This table covers 19 tungsten vacancies. Their defect formation energy, outward shift of the neighbours and maximum shift of a host atom were calculated in UPET 0.3.1 at the PET-OMAD-S level.

| crystal | crystal structure | defect | defect formation energy (eV) | mean outward shift of neighbours (Å) | max. shift of a host atom (Å) |
|---|---|---|---|---|---|
| HfWO4 | P4/mmm | W vacancy, cell of 23 atoms | -1.258 | 0.3 | 0.27 |
| RuWN2 | P3m1 | W vacancy (site 1 of 2), cell of 31 atoms | -0.337 | 0.0 | 0.29 |
| WP | Pnma | W vacancy, cell of 31 atoms | 0.432 | -0.1 | 0.16 |
| TiPd2WSi4 | P4/mmm | W vacancy, cell of 31 atoms | 1.056 | -0.1 | 0.10 |
| WB2 | P6_3/mmc | W vacancy, cell of 47 atoms | 1.098 | -0.1 | 0.10 |
| NbWO4 | Cmmm | W vacancy, cell of 23 atoms | 1.141 | 0.2 | 0.27 |
| TiWO4 | P-42_1m | W vacancy, cell of 23 atoms | 1.269 | 0.2 | 0.33 |
| Zr2WSi2 | P4/mbm | W vacancy, cell of 29 atoms | 1.776 | 0.1 | 0.10 |
| W2C | Pbcn | W vacancy, cell of 23 atoms | 2.295 | -0.1 | 0.11 |
| WSiGe | C2/m | W vacancy, cell of 35 atoms | 2.570 | 0.0 | 0.12 |
| WMo2Si6 | C222 | W vacancy, cell of 35 atoms | 2.679 | -0.1 | 0.11 |
| W3Si4Ge2 | Fmm2 | W vacancy (next to 4 Ge and 6 Si), cell of 26 atoms | 2.679 | 0.0 | 0.13 |
| W2MoSi4Ge2 | Imm2 | W vacancy, cell of 26 atoms | 2.885 | 0.0 | 0.09 |
| TiW | P2_1/m | W vacancy, cell of 31 atoms | 3.050 | 0.0 | 0.21 |
| W2Mo | P-3m1 | W vacancy, cell of 26 atoms | 3.360 | 0.0 | 0.03 |
| W3MoSi8 | Cmmm | W vacancy (site 2 of 2), cell of 35 atoms | 3.366 | 0.0 | 0.05 |
| NbW2 | I4/mmm | W vacancy, cell of 26 atoms | 3.588 | 0.0 | 0.07 |
| ZrW2 | cubic Laves | W vacancy, cell of 23 atoms | 3.614 | -0.1 | 0.05 |
| WMoC2 | Pmm2 | W vacancy, cell of 31 atoms | 5.224 | 0.1 | 0.09 |

- Across the table, defect formation energy and maximum shift of a host atom mostly move in opposite directions, a higher defect formation energy usually meaning a smaller maximum shift of a host atom.
- Despite a defect formation energy of 3.050 eV, higher than the 1.056 eV of the W vacancy in TiPd2WSi4, the W vacancy in TiW has a maximum shift of a host atom of 0.21 Å, which is larger than the 0.10 Å of the W vacancy in TiPd2WSi4.
- A further case is the W vacancy in W3Si4Ge2 against the W vacancy in WB2. With 2.679 eV, the W vacancy in W3Si4Ge2 has the higher defect formation energy (against 1.098 eV), but its maximum shift of a host atom is larger, at 0.13 Å compared with 0.10 Å.
- In this set, the defect formation energy is highest for the W vacancy in WMoC2 (5.224 eV) and lowest for the W vacancy in HfWO4 (-1.258 eV).
- Taken as a group, the 3 crystals that contain oxygen have a mean defect formation energy of 0.384 eV, while the others have one of 2.458 eV.

All defects are taken as neutral. Their energies refer to atoms exchanged with the pure elements.